# Effective electron mass and minimum direct gap of crystals of space group P6_3mc

Table entries give the effective electron mass and minimum direct gap for 6 crystals of space group P6_3mc. These values come from rev-vdW-DF2 calculations carried out in Quantum ESPRESSO. The mean atomic mass is not a calculated result. It follows directly from the chemical formula.

| crystal | electron mass (mₑ) | mean atomic mass (u) | minimum direct gap (eV) |
|---|---|---|---|
| ZrS2 | 0.66 | 52 | 1.47 |
| MoTeSe | 0.53 | 101 | 1.23 |
| CdPbSeS | 0.29 | 108 | 1.21 |
| PtS2 | 0.28 | 86 | 0.94 |
| MgIn2S4 | 0.15 | 55 | 0.54 |
| Ga4TeSe3 | 0.07 | 80 | 0.33 |

The effective electron mass ranges from 0.07 mₑ for Ga4TeSe3 to 0.66 mₑ for ZrS2. The order by effective electron mass and the order by minimum direct gap agree without exception.